We calculated the densities of states near the Fermi level of 16 crystals of space group I4mm with PBE. The calculations were run in SIESTA, and the results are collected in the table below. The crystal structures were relaxed beforehand with PBEsol, a different method from the one used for the values here. The mean atomic mass needs no calculation of this kind, since it is fixed by the formula of each crystal. Whether all of these crystals can be prepared is not something these calculations can answer. Some are known only from calculations.

```
crystal     mean atomic mass (u)  DOS within 0.2 eV of the Fermi level (states/eV per atom)
YNbPd                      96.08                                                       0.88
Ni6SiSe2                   59.80                                                       0.58
ZrHfCu                    111.09                                                       0.53
SrCaRuO4                   41.82                                                       0.46
In4Ag2Sn                  113.39                                                       0.43
SrZnOsO4                   58.18                                                       0.41
HfNbPb2O6                  78.18                                                       0.39
TaWMo                     153.58                                                       0.37
SrMgOsO4                   52.31                                                       0.37
ZrHfTiN3                   59.93                                                       0.34
LaIrSi3                    83.08                                                       0.32
VWO5                       44.97                                                       0.31
SrCaVO4                    34.66                                                       0.31
HfRuPb2O6                  79.00                                                       0.29
Hf2TiC2N                   73.81                                                       0.22
Cd5TeSe2S2                 91.17                                                       0.11
```

The highest density of states near the Fermi level in the table belongs to YNbPd (0.88 states/eV per atom). The lowest density of states near the Fermi level belongs to Cd5TeSe2S2 (0.11 states/eV per atom). Sorting the table by the mean atomic mass leaves the density of states near the Fermi level without any clear pattern.